## Distance to the site's neighbours and change in volume per atom in point defects in crystals that contain zirconium from calculations

The table below gives the distance to the site's neighbours and change in volume per atom for 15 point defects in crystals that contain zirconium. All numbers come from SevenNet-0 calculations run in SevenNet 0.13.0.

```
crystal    crystal structure                      defect  mean distance to neighbours (Å)  change in volume (%)
BaZrS3                  Pnma                      25% Bi                            2.750                   4.0
ZrSiO4                 F-43m  Al-doped, cell of 24 atoms                            1.761                   3.4
Zr2Ni                 I4/mcm                      25% Pt                            2.806                   3.3
Zr3Hf2N5                C2/m                       10% C                            2.288                   0.7
ZrHfSi2O8              I-4m2                     4.17% N                            1.716                   0.6
ZrNi2Si2              I4/mmm                    5.56% Ga                            2.358                   0.5
Zr2InN              P6_3/mmc  Cd-doped, cell of 32 atoms                            3.236                   0.1
ZrTi2CN2              I4/mmm   V-doped, cell of 30 atoms                            2.202                  -0.4
Zr2Hf2N3                 R3m   W-doped, cell of 28 atoms                            2.241                  -0.6
ZrO2                  P2_1/c                    12.5% Nb                            2.139                  -0.7
Zr2SiGe               P2_1/m                    6.25% Nb                            2.807                  -0.8
ZrSe2                 Pca2_1   S-doped, cell of 24 atoms                            2.738                  -0.9
Zr2FeB2               P4/mbm                       25% C                            1.545                  -1.0
ZrHfO4                  Cmmm  Ti-doped, cell of 24 atoms                            2.008                  -2.0
ZrTiCN                  P4mm                     12.5% V                            2.221                  -2.1
```

There is no obvious pattern linking the distance to the site's neighbours to the change in volume per atom in these data. BaZrS3 with 25% Bi has a change in volume per atom of 4.0 %. This is the largest change in volume per atom in the table. ZrTiCN with 12.5% V has the smallest change in volume per atom, at -2.1 %.